## Table of outward shift of the neighbours and maximum shift of a host atom for point defects in crystals that contain tungsten

13 point defects in crystals that contain tungsten with their outward shift of the neighbours and maximum shift of a host atom, calculated with PET-OMat-S+D3(BJ) in UPET.

```
crystal,crystal structure,defect,mean outward shift of neighbours (Å),max. shift of a host atom (Å)
CrWSe2S2,P3m1,"Cr-on-W antisite, cell of 24 atoms",-0.08,0.09
WMoSe4,P-6m2,"Se vacancy (next to 3 W), +0.75% biaxial strain in the (0001) plane, cell of 23 atoms",-0.05,0.06
WMoSeS3,P3m1,"Mo vacancy (next to 3 S and 3 Se), cell of 35 atoms",-0.05,0.17
W3MoS8,Imm2,"S vacancy (site 4 of 4), cell of 23 atoms",-0.02,0.04
W3MoSe3S5,Cm,"S vacancy (site 5 of 5), cell of 23 atoms",-0.01,0.04
W3MoSe6S2,Pm,"Mo-on-W antisite (site 2 of 3), cell of 24 atoms",0.00,0.01
WMoSe3S,P3m1,"Mo-on-W antisite, cell of 24 atoms",0.00,0.01
W2Mo2SeS7,Pm,"W-on-Mo antisite (next to 6 S), cell of 24 atoms",0.00,0.01
WMo3Se2S6,P3m1,"W-on-Mo antisite (site 2 of 3), cell of 36 atoms",0.00,0.01
WMo3SeS7,Cm,"Se-on-S antisite (site 7 of 7), cell of 24 atoms",0.02,0.03
WMoO4,P-6m2,"Mo vacancy, cell of 23 atoms",0.07,0.11
W2Mo2Se7S,P3m1,"Se-on-Mo antisite (site 2 of 2), cell of 36 atoms",0.13,0.17
ZnCdW2O8,P2,"W vacancy (6-fold site), cell of 23 atoms",0.22,0.41
```

Outward shift of the neighbours is largest for the W vacancy in ZnCdW2O8 (0.22 Å) and smallest for the Cr-on-W antisite in CrWSe2S2 (-0.08 Å). Maximum shift of a host atom and outward shift of the neighbours show no clear relation in this table. Averaged over the 10 crystals that contain selenium, outward shift of the neighbours is 0.00 Å. The remaining crystals average 0.09 Å.